**Table of calculated mean nearest-neighbour distance and formation energy for crystals that contain niobium**

The table below lists the mean nearest-neighbour distance and formation energy of 10 crystals that contain niobium, calculated with PW91 in SIESTA. Mean atomic masses are included for reference. They follow from the formula and are not outputs of the calculations.

| crystal | structure | mean nearest-neighbour distance (Å) | mean atomic mass (u) | formation energy (eV/atom) |
|---|---|---|---|---|
| NbNi3 | Pmmn | 2.5394 | 67 | -0.33 |
| Ta2NbWSe8 | P2/m | 2.5697 | 106 | -0.49 |
| NbMoN2 | P-6 | 2.0641 | 54 | -0.92 |
| NbP | NiAs type | 2.5524 | 62 | -0.98 |
| TiTa2NbN4 | P2/m | 2.1799 | 70 | -1.38 |
| NaNbO2 | R-3m | 2.2242 | 37 | -2.16 |
| NbWO5 | I4mm | 1.8807 | 51 | -2.35 |
| Li2TaNbO6 | R3 | 1.9457 | 38 | -2.76 |
| Y2NbBiO7 | Imma | 2.1280 | 54 | -2.86 |
| HfNbO4 | Pmmn | 2.0591 | 56 | -2.98 |

There is a general tendency for the mean nearest-neighbour distance to be larger in crystals with a higher formation energy. One departure from the trend concerns NbMoN2 and NaNbO2. With a formation energy of -0.92 eV/atom, NbMoN2 lies above NaNbO2 at -2.16 eV/atom, but its mean nearest-neighbour distance, 2.0641 Å, is smaller than that of NaNbO2, 2.2242 Å. The largest mean nearest-neighbour distance in the table belongs to Ta2NbWSe8 (2.5697 Å), the smallest to NbWO5 (1.8807 Å).